Calculated volume per atom, maximum zone-centre phonon frequency without LO shift and density of crystals that contain tellurium

We calculated the volume per atom, maximum zone-centre phonon frequency without LO shift and density of 9 crystals that contain tellurium with PET-OMAD-S in UPET 0.3.1 and list the results below.

<table>
<tr><th>crystal</th><th>structure</th><th>volume per atom (Å³)</th><th>max. phonon at Γ, no LO shift (cm⁻¹)</th><th>density (g/cm³)</th></tr>
<tr><td>Hg5Te4Se</td><td>R3m</td><td>33.464</td><td>160</td><td>7.90</td></tr>
<tr><td>Sc2PbTe4</td><td>Pnma</td><td>29.455</td><td>243</td><td>6.50</td></tr>
<tr><td>Ge2TeSe</td><td>R-3m</td><td>23.572</td><td>165</td><td>6.20</td></tr>
<tr><td>RbLuTe2</td><td>R-3m</td><td>35.202</td><td>130</td><td>6.08</td></tr>
<tr><td>SbAsTe2S</td><td>Cm</td><td>27.023</td><td>244</td><td>5.95</td></tr>
<tr><td>Cd6Te3Se2S</td><td>Pm</td><td>30.382</td><td>258</td><td>5.68</td></tr>
<tr><td>Cd6Te3Se2S</td><td>P3m1</td><td>30.509</td><td>266</td><td>5.66</td></tr>
<tr><td>CrMo2TeO12</td><td>I4mm</td><td>14.409</td><td>1016</td><td>4.06</td></tr>
<tr><td>CrWMoTeS12</td><td>P4</td><td>25.611</td><td>575</td><td>3.42</td></tr>
</table>

The density broadly decreases as the maximum zone-centre phonon frequency without LO shift increases across the table. Sc2PbTe4 is an exception: its maximum zone-centre phonon frequency without LO shift is higher than that of RbLuTe2 (243 cm⁻¹ against 130 cm⁻¹), yet its density is higher (6.50 g/cm³ against 6.08 g/cm³). The 4 crystals that contain selenium have a mean density of 6.36 g/cm³, the others one of 5.20 g/cm³.